The following table lists 9 crystals of space group R3m that contain nitrogen together with their band gaps, values that were obtained from MS2 calculations carried out in GPAW. The calculations start from crystal structures that had already been relaxed with r2SCAN. The mean atomic mass listed in the table is not a result of the calculations but follows directly from the chemical formula.

```
crystal,mean atomic mass (u),band gap (eV)
LiCSN,16.25,4.873
NaCNO,16.25,4.824
AlBN2,16.45,3.584
CuCSN,30.41,2.380
AgCSN,41.49,2.372
AuCSN,63.76,1.218
NaGeNO,31.41,0.736
BSbN2,40.15,0.000
TiVCN,31.21,0.000
```

Looking across the table, the band gap is mostly smaller where the mean atomic mass is higher, even if this does not hold for every pair of crystals. The comparison between AgCSN and TiVCN does not fit this picture. The mean atomic mass of AgCSN is 41.49 u, higher than the 31.21 u of TiVCN, but the band gap of AgCSN is larger, at 2.372 eV compared with 0.000 eV.

The comparison of AuCSN with BSbN2 gives a further exception. Here the higher mean atomic mass belongs to AuCSN (63.76 u, against 40.15 u for BSbN2), while the band gap of AuCSN, at 1.218 eV, is larger than the 0.000 eV found for BSbN2. Each step down the group in the series CuCSN 2.380 eV, AgCSN 2.372 eV, AuCSN 1.218 eV brings a decrease in the band gap.